**Surface energy, ionisation energy, band gap and mean nearest-neighbour distance: films that contain phosphorus**

Below are 7 films that contain phosphorus, each with its surface energy, ionisation energy, band gap and mean nearest-neighbour distance as calculated with PBE in Quantum ESPRESSO.

| crystal | crystal structure | film | surface energy (J/m²) | ionisation energy (eV) | band gap (eV) | mean nearest-neighbour distance (Å) |
|---|---|---|---|---|---|---|
| GaP(10-10) | wurtzite | 6.7 Å | 0.6 | 5.337 | 1.57 | 2.3245 |
| In2SbP(11-20) | R3m | 4.4 Å | 0.3 | 5.082 | 1.44 | 2.6016 |
| AlIn3P4(010) | Cm | 10.3 Å | 0.6 | 5.325 | 1.17 | 2.4627 |
| AgPS3(110) | C2/m | 17.0 Å | 0.0 | 5.735 | 1.42 | 2.1482 |
| VPO4(100) | I-4 | 7.9 Å | 0.7 | 6.727 | 0.41 | 1.6066 |
| Ca2PI(11-20) | R-3m | 12.9 Å | 0.7 | 3.900 | 1.52 | 2.9087 |
| BP(11-20) | wurtzite | 11.2 Å | 1.6 | 5.444 | 0.93 | 1.9253 |

The band gap ranges from 0.41 eV for VPO4(100) up to 1.57 eV for GaP(10-10). Crystals with a larger band gap mostly have a larger mean nearest-neighbour distance too. In2SbP(11-20) and GaP(10-10) are one counterexample. The band gap of GaP(10-10) (1.57 eV) is larger than that of In2SbP(11-20) (1.44 eV), but the mean nearest-neighbour distance of GaP(10-10) (2.3245 Å) is smaller than that of In2SbP(11-20) (2.6016 Å).